### Calculated c-axis phonon-limited resistivity at 300 K, density of states near the Fermi level and longitudinal speed of sound for crystals that contain zirconium

The table lists c-axis phonon-limited resistivity at 300 K, density of states near the Fermi level and longitudinal speed of sound for 8 crystals that contain zirconium, calculated at the PBEsol level with the unnamed code.

```
crystal    structure  c-axis phonon-limited resistivity at 300 K (μΩ cm)  DOS within 0.2 eV of the Fermi level (states/eV per atom)  longitudinal speed of sound (km/s)
ZrNb2VN4        P3m1                                              134.41                                                       0.27                                8.44
Zr2HfAlN4      I-4m2                                               43.30                                                       0.20                                7.69
ZrHfTi2N4      I-4m2                                               21.82                                                       0.39                                7.85
ZrTiC2        P4/mmm                                               20.58                                                       0.16                                8.96
ZrTaAlC       P6_3mc                                               18.34                                                       0.32                                6.22
Zr2Hf2O       P4/mmm                                               18.16                                                       0.69                                4.82
ZrTiSi         P-62m                                               17.90                                                       0.67                                7.00
ZrHfCN          P3m1                                               17.79                                                       0.31                                6.69
```

Crystals with a higher density of states near the Fermi level mostly have a lower longitudinal speed of sound, though not without exception. The tendency does not hold for ZrHfTi2N4 and ZrHfCN. With a higher density of states near the Fermi level (0.39 states/eV per atom against 0.31 states/eV per atom), ZrHfTi2N4 still has a higher longitudinal speed of sound (7.85 km/s against 6.69 km/s). Zr2Hf2O has the highest density of states near the Fermi level in the table (0.69 states/eV per atom), and ZrTiC2 has the lowest density of states near the Fermi level (0.16 states/eV per atom).